The transverse speed of sound and bulk modulus reported here for 17 crystals that contain magnesium are calculated values. I obtained them with SevenNet-0, as implemented in SevenNet 0.13.0, and list them in the table.

| crystal | structure | transverse speed of sound (km/s) | bulk modulus (GPa) |
|---|---|---|---|
| CaMgAsBr | Pmm2 | 1.93 | 30.72 |
| Mg2Sn | antifluorite | 2.07 | 37.14 |
| MgCd4HgSe3S3 | Cm | 1.69 | 46.75 |
| Mg4Se3S | P-43m | 2.47 | 48.13 |
| Mg3Zn2CdSe3S3 | P31m | 2.27 | 50.49 |
| Mg5Sn2O7 | C2/m | 3.00 | 64.07 |
| Mg5SeS4 | I4/mmm | 3.42 | 69.97 |
| MgGeO3 | Cm | 3.25 | 93.36 |
| MgMn2F6 | P-3m1 | 2.30 | 95.70 |
| MgZn3Cd2O6 | P31m | 2.43 | 114.26 |
| MgSiO3 | Ibam | 3.76 | 116.35 |
| MgZn3CdO5 | Cm | 2.58 | 117.80 |
| MgHfO3 | Cmce | 3.08 | 118.25 |
| MgCdW2O8 | P2 | 2.53 | 121.99 |
| MgB2 | P6/mmm | 5.22 | 144.24 |
| MgTiO3 | R-3 | 4.45 | 158.89 |
| MgZnGe4O10 | Amm2 | 3.56 | 166.02 |

Crystals with a higher bulk modulus tend to have a higher transverse speed of sound as well, although the trend is not strict. An exception is MgCdW2O8: its bulk modulus of 121.99 GPa is higher than that of Mg5SeS4 (69.97 GPa), but its transverse speed of sound is lower, 2.53 km/s compared with 3.42 km/s. The transverse speed of sound ranges from 1.69 km/s for MgCd4HgSe3S3 to 5.22 km/s for MgB2.